# Point defects in crystals that contain nitrogen: outward shift of the neighbours and defect formation energy

The outward shift of the neighbours and defect formation energy shown below were computed for 8 point defects in crystals that contain nitrogen using PBEsol in VASP.

```
crystal,crystal structure,defect,mean outward shift of neighbours (Å),defect formation energy (eV)
SrHfN2,R-3m,"Hf vacancy, cell of 27 atoms",0.292,11.294
HfIN,–,"Hf vacancy, sheet, cell of 23 atoms",0.159,9.319
GaInN2,P-4m2,"N-on-Ga antisite, cell of 32 atoms",0.119,6.582
AlGa2N3,P3m1,"N vacancy (site 2 of 6), cell of 47 atoms",-0.025,5.693
AlGa3P2N2,P3m1,"Ga vacancy (site 1 of 3), cell of 31 atoms",0.122,1.630
Ta2NbN3,Amm2,"Ta-on-Nb antisite, cell of 30 atoms",-0.010,0.040
TaNb2N3,P-62m,"Nb-on-Ta antisite, cell of 36 atoms",0.009,-0.016
AlIn5N6,P3m1,"Al-on-In antisite (site 2 of 5), cell of 36 atoms",-0.209,-2.768
```

Among these crystals, the Hf vacancy in SrHfN2 has the largest outward shift of the neighbours, at 0.292 Å, while the Al-on-In antisite in AlIn5N6 has the smallest, at −0.209 Å. Crystals with a higher defect formation energy tend to have a larger outward shift of the neighbours as well. Among the departures from this tendency is the N vacancy in AlGa2N3. Its defect formation energy of 5.693 eV exceeds the −0.016 eV of the Nb-on-Ta antisite in TaNb2N3, whereas its outward shift of the neighbours (−0.025 Å) is smaller than the 0.009 Å found for the Nb-on-Ta antisite in TaNb2N3. If we separate the 3 crystals that contain aluminium from the rest, their mean outward shift of the neighbours is −0.037 Å, against 0.114 Å for the others. Throughout, the defects are neutral, and the energies assume that atoms are exchanged with the pure elements.